Here are calculated values for 12 crystals that contain nitrogen, covering Poisson's ratio, longitudinal speed of sound, Debye temperature and density, obtained with PET-OMAD-S using UPET.

```
crystal,structure,Poisson's ratio,longitudinal speed of sound (km/s),elastic Debye temperature (K),density (g/cm³)
Zr2NbCN2,P3m1,0.25,7.658,642.9,7.533
Zr5HfC3N3,Cm,0.23,7.324,621.0,8.098
Ta3Nb5N8,Imm2,0.25,6.954,603.8,11.125
Y9ScIn2N12,C2/m,0.24,6.990,566.1,6.269
ZrHfNbN3,P3m1,0.27,6.690,555.4,9.983
Ta2NbCN2,Pm,0.26,6.448,536.6,11.915
YScIn2N4,C2/m,0.28,6.521,515.4,6.901
Al3AsPN,Imm2,0.29,7.096,494.0,3.254
Ti2WMoCN,Imm2,0.31,6.030,458.2,9.109
PtAsN,P2_13,0.27,5.400,424.7,11.898
MgAgN,Pnma,0.32,5.395,392.0,6.233
AlIn7N8,Pm,0.32,5.662,391.9,6.598
```

The 3 crystals that contain zirconium have a mean Poisson's ratio of 0.25, against 0.28 for the rest. There is a general tendency for the Poisson's ratio to be lower where the Debye temperature is higher, with some exceptions. The trend breaks for Al3AsPN relative to PtAsN, where a higher Debye temperature (494.0 K rather than 424.7 K) comes with a Poisson's ratio that is higher, namely 0.29 rather than 0.27.